**Calculated maximum zone-centre phonon frequency without LO shift and lattice parameter a for crystals of space group Fd-3m that contain tellurium**

The following table gives the maximum zone-centre phonon frequency without LO shift and lattice parameter a for 6 crystals of space group Fd-3m that contain tellurium. These values come from PBEsol calculations carried out in the unnamed code. Mean atomic masses are obtained from the formula and are not results of the calculations.

| crystal | max. phonon at Γ, no LO shift (cm⁻¹) | a (Å) | mean atomic mass (u) |
|---|---|---|---|
| Al3Te4 | 310.89 | 11.5532 | 84.48 |
| TiTe2 | 254.74 | 10.7995 | 101.02 |
| Ga3Te4 | 181.70 | 11.6377 | 102.80 |
| In3Te4 | 148.13 | 12.3449 | 122.12 |
| SnTe2 | 136.68 | 11.3434 | 124.64 |
| HfTe2 | 170.42 | 11.2404 | 144.56 |

- In3Te4 has the largest lattice parameter a in the table, and TiTe2 has the smallest lattice parameter a.
- In this table, the maximum zone-centre phonon frequency without LO shift and the lattice parameter a vary largely independently of each other.
- Going down the group (Al3Te4 11.5532 Å, Ga3Te4 11.6377 Å, In3Te4 12.3449 Å), the lattice parameter a increases at every step.